Computed effective electron mass and band gap for a set of crystals of three elements

The table below lists the effective electron mass and band gap of 9 crystals of three elements, as calculated with LDA+SOC in GPAW. Structural relaxation was carried out earlier with PBEsol, and the relaxed structures served as input for these calculations.

| crystal | electron mass (mₑ) | band gap (eV) |
|---|---|---|
| TiSnS4 (I-4) | 0.64 | 0.808 |
| RbAu3Se2 (P-3m1) | 0.30 | 0.816 |
| LiAgS (P4/nmm) | 0.16 | 0.848 |
| Al4As3P (Amm2) | 0.30 | 1.111 |
| Mg3Te2S (P3m1) | 0.20 | 1.184 |
| Cs2PdCl6 (Fm-3m) | 0.82 | 1.269 |
| HfTiS4 (I-4) | 1.23 | 1.536 |
| Mg3TeSe2 (I-4m2) | 0.18 | 1.662 |
| LiInO2 (I4_1/amd) | 0.29 | 1.893 |

No clear connection between the effective electron mass and the band gap can be seen in these results. Of the crystals in the table, LiInO2 has the largest band gap, at 1.893 eV, and TiSnS4 the smallest band gap, at 0.808 eV.